### Results for mean nearest-neighbour distance, band gap and density of crystals of space group Pm-3m that contain chlorine

The following table gives the calculated mean nearest-neighbour distance, band gap and density of 15 crystals of space group Pm-3m that contain chlorine. The calculations were carried out with r2SCAN in VASP. The column of mean atomic masses is derived from the formulae and does not depend on the calculations.

| crystal | mean nearest-neighbour distance (Å) | band gap (eV) | density (g/cm³) | mean atomic mass (u) |
|---|---|---|---|---|
| NaLi3Cl4 | 2.624 | 6.9 | 2.1 | 23.20 |
| Li4Br3Cl | 2.686 | 6.3 | 3.2 | 37.87 |
| Na3LiCl4 | 2.746 | 6.2 | 2.2 | 27.21 |
| Li4ICl3 | 2.703 | 6.1 | 2.7 | 32.63 |
| Li3ClO | 2.087 | 5.6 | 2.1 | 14.45 |
| Na4Br3Cl | 2.930 | 5.2 | 3.0 | 45.89 |
| K4ICl3 | 3.276 | 5.2 | 2.3 | 48.71 |
| Li4I3Cl | 2.923 | 4.9 | 3.7 | 55.49 |
| K4I3Cl | 3.472 | 4.7 | 2.8 | 71.57 |
| Na3ClO | 2.413 | 2.7 | 2.3 | 24.08 |
| Ca3AsCl3 | 2.875 | 2.2 | 2.6 | 43.07 |
| Ca3PCl3 | 2.843 | 2.2 | 2.3 | 36.79 |
| Ca3BiCl3 | 3.002 | 2.2 | 3.3 | 62.22 |
| Ag4Br3Cl | 2.864 | 1.2 | 6.2 | 88.33 |
| Cu4Br3Cl | 2.645 | 0.4 | 5.9 | 66.17 |

At one end of the range lies K4I3Cl, with a mean nearest-neighbour distance of 3.472 Å, and at the other end lies Li3ClO, with a mean nearest-neighbour distance of 2.087 Å. Crystals with a higher mean atomic mass tend to have a larger mean nearest-neighbour distance as well. Comparison of Ag4Br3Cl with K4ICl3 shows a departure from this pattern. The mean atomic mass of Ag4Br3Cl is higher (88.33 u compared with 48.71 u), whereas its mean nearest-neighbour distance is smaller (2.864 Å compared with 3.276 Å).